Calculated mean nearest-neighbour distance, net spin moment per atom, density and formation energy of crystals of space group P3m1

We calculated the mean nearest-neighbour distance, net spin moment per atom, density and formation energy of 7 crystals of space group P3m1 with PBE+D3(BJ), using VASP. The results are collected in the table.

| crystal | mean nearest-neighbour distance (Å) | net moment per atom (μB) | density (g/cm³) | formation energy (eV/atom) |
|---|---|---|---|---|
| Ti2ReMoS8 | 2.40 | 0.041 | 4.95 | −0.977 |
| Re4TeSe3S4 | 2.47 | 0.066 | 9.16 | −0.188 |
| Re4Te3Se2S3 | 2.53 | 0.080 | 9.64 | −0.075 |
| VSbAs2Cl2 | 2.67 | 0.121 | 5.25 | −0.216 |
| VMoTeSe3 | 2.54 | 0.141 | 6.89 | −0.571 |
| ZrVSe2S2 | 2.50 | 0.172 | 4.96 | −1.097 |
| VAsBr | 2.50 | 0.237 | 5.88 | −0.351 |

Crystals with a higher density mostly have a higher formation energy as well. Compare VMoTeSe3 with VSbAs2Cl2. The density of VMoTeSe3 is higher (6.89 g/cm³ against 5.25 g/cm³), while its formation energy is lower (−0.571 eV/atom against −0.216 eV/atom), contrary to the tendency. The mean density is 8.56 g/cm³ for the 3 crystals that contain tellurium and 5.26 g/cm³ for all others. No crystal in the table exceeds the density of Re4Te3Se2S3, which is 9.64 g/cm³, and none falls below that of Ti2ReMoS8, which is 4.95 g/cm³.